Computed ionisation energy, work function, electron affinity and mean nearest-neighbour distance for sheets that contain selenium

The ionisation energy, work function, electron affinity and mean nearest-neighbour distance of 8 sheets that contain selenium are given below. Each value is a calculated result. The calculations used PBE+D3(BJ) in VASP.

| crystal | form | ionisation energy (eV) | work function (eV) | electron affinity (eV) | mean nearest-neighbour distance (Å) |
|---|---|---|---|---|---|
| WSe2 | 2 layers | 4.927 | 4.944 | 3.658 | 2.5376 |
| MoSe2 | 4 layers | 4.931 | 5.047 | 4.079 | 2.5287 |
| ReSeS | single layer | 5.271 | 4.257 | 3.917 | 2.4453 |
| HfTiSe2S2 | single layer | 5.461 | 5.372 | 5.443 | 2.4963 |
| TiSnSe4 | single layer | 5.484 | 5.642 | 5.288 | 2.6004 |
| GeSe2 | single layer | 5.863 | 5.530 | 5.798 | 2.5707 |
| TiSe2 | turned 180°, Se over Se | 5.949 | 5.316 | 5.621 | 2.5438 |
| TiSeS | 3 layers | 6.052 | 5.386 | 5.787 | 2.4691 |

The highest ionisation energy belongs to TiSeS, with 6.052 eV. The lowest belongs to WSe2, with 4.927 eV. Crystals with a higher ionisation energy mostly have a larger electron affinity as well. This is a tendency, not a strict rule. Compare ReSeS with MoSe2. The ionisation energy is higher for ReSeS, at 5.271 eV against 4.931 eV. The electron affinity of ReSeS, 3.917 eV, is nevertheless smaller than that of MoSe2, 4.079 eV. Consider the 4 crystals that contain titanium. On average their ionisation energy is 5.736 eV. The other crystals average 5.248 eV.